### Minimum direct gap, volume per atom, effective electron mass and density for crystals that contain gallium

This table collects calculated minimum direct gap, volume per atom, effective electron mass and density for 12 crystals that contain gallium, obtained with HISS as implemented in the unnamed code.

| crystal | structure | minimum direct gap (eV) | volume per atom (Å³) | electron mass (mₑ) | density (g/cm³) |
|---|---|---|---|---|---|
| ScGaO3 | R-3c | 6.650 | 10.1 | 1.37 | 5.3 |
| Al2GaIn2N5 | R3m | 2.741 | 12.3 | 0.24 | 5.7 |
| Sc2Ga2InN5 | C2/m | 3.966 | 10.6 | 0.55 | 6.5 |
| Al2GaIn2P5 | R3m | 2.432 | 22.1 | 0.34 | 3.8 |
| AlGa2Cu3O6 | C2/m | 3.838 | 10.5 | 0.57 | 6.0 |
| YGaO3 | R-3c | 7.272 | 10.8 | 0.53 | 6.4 |
| Al2GaIn2As5 | R3m | 1.420 | 24.6 | 0.10 | 4.9 |
| Al2GaIn2Sb5 | R3m | 0.916 | 31.0 | 0.08 | 5.2 |
| Mg2GaAgTe4 | I-42m | 2.568 | 32.0 | 0.17 | 4.8 |
| LuGaO3 | R-3c | 6.907 | 10.6 | 0.39 | 9.2 |
| Al2Ga4Sb3P3 | P3m1 | 0.527 | 24.2 | 0.20 | 4.5 |
| Al2Ga4P3N3 | P3m1 | 0.561 | 15.0 | 0.21 | 4.3 |

The minimum direct gap ranges from 0.527 eV for Al2Ga4Sb3P3 to 7.272 eV for YGaO3. In general, a larger minimum direct gap goes with a higher density in this table, though not in every case.

One case against the tendency: ScGaO3, with a larger minimum direct gap than AlGa2Cu3O6 (6.650 eV against 3.838 eV), has a density of 5.3 g/cm³, which is lower than the 6.0 g/cm³ of AlGa2Cu3O6. Averaged over the 4 crystals that contain oxygen, the minimum direct gap is 6.167 eV, compared with 1.891 eV for the rest.